Point defects in crystals that contain calcium, calculated defect formation energy, outward shift of the neighbours and maximum shift of a host atom

We ran r2SCAN calculations in VASP for 9 point defects in crystals that contain calcium and report their defect formation energy, outward shift of the neighbours and maximum shift of a host atom in the following table.

```json
[
  {"crystal": "Ca2Ge2Sn", "crystal structure": "P4/mbm", "defect": "Ca vacancy, cell of 29 atoms", "defect formation energy (eV)": 3.087, "mean outward shift of neighbours (Å)": -0.022, "max. shift of a host atom (Å)": 0.1},
  {"crystal": "KCaCO3F", "crystal structure": "P-6m2", "defect": "Ca vacancy, cell of 27 atoms", "defect formation energy (eV)": 11.058, "mean outward shift of neighbours (Å)": 0.104, "max. shift of a host atom (Å)": 0.3},
  {"crystal": "CaAgAs", "crystal structure": "P-62m", "defect": "As vacancy (next to 6 Ag and 3 Ca), cell of 26 atoms", "defect formation energy (eV)": 2.546, "mean outward shift of neighbours (Å)": -0.116, "max. shift of a host atom (Å)": 0.2},
  {"crystal": "CaCd3O4", "crystal structure": "P4/mmm", "defect": "Ca vacancy, cell of 31 atoms", "defect formation energy (eV)": 9.102, "mean outward shift of neighbours (Å)": 0.136, "max. shift of a host atom (Å)": 0.2},
  {"crystal": "CaLiP", "crystal structure": "P-62m", "defect": "Li vacancy, cell of 26 atoms", "defect formation energy (eV)": 2.301, "mean outward shift of neighbours (Å)": -0.012, "max. shift of a host atom (Å)": 0.2},
  {"crystal": "CaSi2", "crystal structure": "R-3m", "defect": "Ca vacancy, cell of 47 atoms", "defect formation energy (eV)": 1.230, "mean outward shift of neighbours (Å)": -0.001, "max. shift of a host atom (Å)": 0.1},
  {"crystal": "CaRh2", "crystal structure": "cubic Laves", "defect": "Ca vacancy, cell of 23 atoms", "defect formation energy (eV)": 3.503, "mean outward shift of neighbours (Å)": -0.025, "max. shift of a host atom (Å)": 0.4},
  {"crystal": "CaCuP", "crystal structure": "P6_3/mmc", "defect": "Cu-on-P antisite, cell of 24 atoms", "defect formation energy (eV)": 3.530, "mean outward shift of neighbours (Å)": 0.100, "max. shift of a host atom (Å)": 0.1},
  {"crystal": "K2CaC2O6", "crystal structure": "R-3m", "defect": "K vacancy, cell of 32 atoms", "defect formation energy (eV)": 4.480, "mean outward shift of neighbours (Å)": 0.113, "max. shift of a host atom (Å)": 0.3}
]
```

In most cases, the crystal with the larger outward shift of the neighbours also has the higher defect formation energy. Against the tendency, the defect formation energy of the Ca vacancy in CaSi2 is lower than that of the Ca vacancy in CaRh2 (1.230 eV against 3.503 eV), even though the Ca vacancy in CaSi2 has the larger outward shift of the neighbours (-0.001 Å against -0.025 Å). If we take only the 3 crystals that contain oxygen, the mean outward shift of the neighbours is 0.118 Å, compared with -0.013 Å for the remaining ones. Only neutral defects are considered, and any atom added or removed is exchanged with its pure element.